This table gathers volume per atom and density of states near the Fermi level for 8 crystals that contain sulfur. All of them came from r2SCAN calculations run in the unnamed code.

| crystal | volume per atom (Å³) | DOS within 0.2 eV of the Fermi level (states/eV per atom) |
|---|---|---|
| Mg2ZnGeS4 (P4mm) | 17.842 | 0.034 |
| ScAsS2 (C2/c) | 22.099 | 0.201 |
| CuS (P4_2/mmc) | 17.840 | 0.386 |
| SrNiS2O (Cmcm) | 17.135 | 0.451 |
| TaSnS2 (P6_3/mmc) | 20.953 | 0.301 |
| NbPS (Immm) | 16.346 | 0.472 |
| Ni3S2 (R32) | 13.134 | 0.397 |
| Hg3SnTe2S2 (P4/mmm) | 25.759 | 0.352 |

Where the volume per atom was larger, the density of states near the Fermi level was usually lower. A counterexample came from Hg3SnTe2S2 and Mg2ZnGeS4: with 25.759 Å³ the volume per atom of Hg3SnTe2S2 was larger than the 17.842 Å³ of Mg2ZnGeS4, but its density of states near the Fermi level of 0.352 states/eV per atom was higher than 0.034 states/eV per atom. No crystal in the table exceeded the volume per atom of Hg3SnTe2S2, which came to 25.759 Å³, and none fell below the 13.134 Å³ of Ni3S2.

Calculations of this kind did not show whether all of these crystals could actually be made, and some of them existed only on paper.